# Mean nearest-neighbour distance and density of crystals of space group P6_3/mcm

This table lists the mean nearest-neighbour distance and density of 11 crystals of space group P6_3/mcm. The values were calculated with PBEsol in Quantum ESPRESSO 7.5.

```
crystal	mean nearest-neighbour distance (Å)	density (g/cm³)
K2CO3	1.776	2.605
La5Sn3I	3.283	6.950
Ti2Nb3Ge3	2.614	7.739
Nb5Si3	2.594	7.146
Hf5CuSn3	2.785	12.147
Ti2V3Ge3	2.488	6.639
Sc5Pb3	2.927	7.466
Ti5Ge3	2.568	6.061
Nb5C6	2.193	6.913
Y5Pb3	3.109	7.807
Li2CO3	1.572	2.542
```

The table spans values of the density from 2.542 g/cm³ to 12.147 g/cm³. The top value is found for Hf5CuSn3. The bottom value is found for Li2CO3. Most crystals with a higher density also show a larger mean nearest-neighbour distance. This does not have to hold for every pair. One exception can be seen when Ti2Nb3Ge3 is compared with La5Sn3I. Ti2Nb3Ge3 has the higher density, 7.739 g/cm³ against 6.950 g/cm³. But its mean nearest-neighbour distance is smaller, 2.614 Å against 3.283 Å. A similar density does not mean a similar mean nearest-neighbour distance. La5Sn3I and Nb5C6 show this with a density of 6.950 g/cm³ and 6.913 g/cm³, but a mean nearest-neighbour distance of 3.283 Å and 2.193 Å. A mean density of 4.020 g/cm³ is found for the 3 crystals that contain carbon. The remaining crystals give a mean of 7.744 g/cm³.